## Computed change in volume per atom, distance to the site's neighbours and density of states near the Fermi level for point defects in crystals that contain tantalum

Below are 12 point defects in crystals that contain tantalum, each with its change in volume per atom, distance to the site's neighbours and density of states near the Fermi level as calculated with PBEsol in GPAW.

```
crystal,crystal structure,defect,change in volume (%),mean distance to neighbours (Å),DOS within 0.4 eV of the Fermi level (states/eV per atom)
TiTa3Mo4,Cmm2,25% Hf,4.348,3.065,1.06
TiTaSi4,F222,25% Zr,1.563,2.725,0.27
Ta5Si3,I4/mcm,"Sb-doped, cell of 32 atoms",1.857,2.696,0.40
TiTaMo2Si8,C222,6.25% Ga,0.697,2.676,0.39
TaNbC,P3m1,25% Pb,4.021,2.560,0.41
TaMnSi,P-62m,"As-doped, cell of 27 atoms",0.477,2.472,0.71
TaVBe2B2,P-6m2,"Mo-doped, cell of 24 atoms",1.016,2.382,0.18
HfTaNb2C4,Cmmm,25% O,0.106,2.331,0.30
ScTaC2,R-3m,"Zr-doped, cell of 28 atoms",1.252,2.272,0.18
Zr2TaC,P6_3/mmc,25% O,-0.790,2.270,0.81
ZrTaC2,R-3m,"Ti-doped, cell of 28 atoms",-0.471,2.223,0.27
Ta3W3N4,P4mm,25% O,0.487,2.214,0.32
```

Where the distance to the site's neighbours is larger, the change in volume per atom is mostly larger too. Counter to this tendency, the change in volume per atom of As-doped TaMnSi (0.477 %) is smaller than that of Zr-doped ScTaC2 (1.252 %), even though the distance to the site's neighbours of As-doped TaMnSi is larger (2.472 Å vs 2.272 Å). Zr2TaC with 25% O marks the lower end of the change in volume per atom values with −0.790 %, and TiTa3Mo4 with 25% Hf the upper end with 4.348 %.